Here we have 12 point defects in crystals that contain carbon. For each one, the density of states near the Fermi level, outward shift of the neighbours and defect formation energy were calculated with PBEsol in Quantum ESPRESSO 7.5.

| crystal | crystal structure | defect | DOS within 0.4 eV of the Fermi level (states/eV per atom) | mean outward shift of neighbours (Å) | defect formation energy (eV) |
|---|---|---|---|---|---|
| Nb2VCN2 | I4/mmm | C vacancy, cell of 29 atoms | 0.5 | −0.02 | 0.144 |
| SiGe2C | P-4m2 | C-on-Si antisite, cell of 32 atoms | 0.1 | −0.27 | 0.586 |
| GaMo2C | P6_3/mmc | Mo vacancy, cell of 31 atoms | 0.5 | −0.10 | 1.443 |
| Nb2Mo2CN3 | P3m1 | C-on-N antisite (site 2 of 3), cell of 32 atoms | 0.3 | 0.00 | 1.480 |
| Zr4Al2CN | P-3m1 | C-on-N antisite, cell of 32 atoms | 0.4 | 0.01 | 1.820 |
| TaNbCN | Amm2 | Ta vacancy (site 1 of 3), cell of 23 atoms | 0.4 | 0.01 | 2.939 |
| Zr2AlC | P6_3/mmc | C vacancy, cell of 31 atoms | 0.5 | 0.06 | 2.968 |
| TaC | rock salt | Ta vacancy, cell of 31 atoms | 0.3 | 0.02 | 3.192 |
| Zr2CS | P6_3/mmc | S vacancy, cell of 31 atoms | 0.3 | 0.01 | 4.328 |
| TiNbAlC | P-3m1 | Ti vacancy, cell of 31 atoms | 0.6 | 0.08 | 6.041 |
| ZrNbC2 | R-3m | Nb vacancy, cell of 27 atoms | 0.3 | 0.10 | 7.038 |
| ZrC | rock salt | Zr vacancy, cell of 53 atoms | 0.2 | 0.10 | 9.665 |

The outward shift of the neighbours and the defect formation energy tend to move together. A larger outward shift of the neighbours usually comes with a higher defect formation energy. There can be exceptions. Not every pair follows this. For the C vacancy in Zr2AlC, the outward shift of the neighbours is 0.06 Å, above the 0.01 Å of the S vacancy in Zr2CS. But the defect formation energy of the C vacancy in Zr2AlC is 2.968 eV, which is lower than the 4.328 eV of the S vacancy in Zr2CS. Now split the table. 5 crystals contain zirconium. Their mean outward shift of the neighbours is 0.06 Å. The others average −0.04 Å.